The table below lists the density, volume per atom and formation energy of 7 crystals of space group I4/mmm, calculated with PET-MAD-S 1.6 in UPET. Unlike the other columns, the mean atomic mass is not a result of the calculations but is obtained from the formula of each crystal.

| crystal | density (g/cm³) | volume per atom (Å³) | mean atomic mass (u) | formation energy (eV/atom) |
|---|---|---|---|---|
| Au3Pt | 19.023 | 17.15 | 196 | 0.031 |
| Nb7W | 9.675 | 17.90 | 104 | -0.006 |
| RhIr3 | 19.963 | 14.13 | 170 | -0.010 |
| Sb2TeS2 | 5.642 | 25.62 | 87 | -0.032 |
| NbH | 7.721 | 10.10 | 47 | -0.128 |
| Ge3SeS2 | 4.804 | 20.79 | 60 | -0.151 |
| Ge2SnS3 | 4.580 | 21.76 | 60 | -0.239 |

An inverse relation between volume per atom and density is apparent. Crystals whose volume per atom is larger generally have a lower density, though not in every case. An exception is Au3Pt. Its volume per atom (17.15 Å³) is larger than that of NbH (10.10 Å³), yet its density, 19.023 g/cm³, is higher than the 7.721 g/cm³ of NbH. Of the two, Au3Pt is denser even though its atoms occupy more volume. The reason is the mean atomic mass, 196 u for Au3Pt and 47 u for NbH.